# Maximum atomic spin moment, gap between filled and empty levels, defect formation energy and maximum shift of a host atom for a set of point defects in crystals that contain iodine

The table below lists the maximum atomic spin moment, gap between filled and empty levels, defect formation energy and maximum shift of a host atom of 7 point defects in crystals that contain iodine. I calculated all values with PBEsol in VASP.

```
crystal,crystal structure,defect,max. spin moment of an atom (μB),gap between filled and empty levels (eV),defect formation energy (eV),max. shift of a host atom (Å)
Rb2IBr,P4/mmm,"H interstitial, cell of 33 atoms",0.297,1.7,2.11,0.08
NaAlI4,Pnma,"I vacancy (site 1 of 3), cell of 23 atoms",0.178,0.8,2.73,0.18
MgI2,–,"Mg-on-I antisite, sheet, cell of 36 atoms",0.084,0.7,8.17,0.25
CaMg2I6,–,"I vacancy (next to 3 Mg), sheet, cell of 26 atoms",0.047,0.6,3.46,0.20
CdHgPI,Pmm2,"Hg vacancy, cell of 31 atoms",0.319,0.1,2.23,0.13
Cs2RbI3,I4/mmm,"Cs vacancy, cell of 29 atoms",0.075,0.0,4.44,0.24
GaCuI4,I-4,"Ga vacancy, cell of 29 atoms",0.136,0.0,3.18,0.60
```

In most cases, the crystals whose maximum atomic spin moment is larger are those whose defect formation energy is lower. Not every pair fits. The defect formation energy of the Mg-on-I antisite in MgI2 is higher than that of the I vacancy in CaMg2I6 (8.17 eV against 3.46 eV), although the maximum atomic spin moment of the Mg-on-I antisite in MgI2 is larger (0.084 μB against 0.047 μB). The largest maximum atomic spin moment in the table belongs to the Hg vacancy in CdHgPI (0.319 μB), the smallest to the I vacancy in CaMg2I6 (0.047 μB).

For the defect energies, the defects are neutral and any atom added or removed is exchanged with its pure element.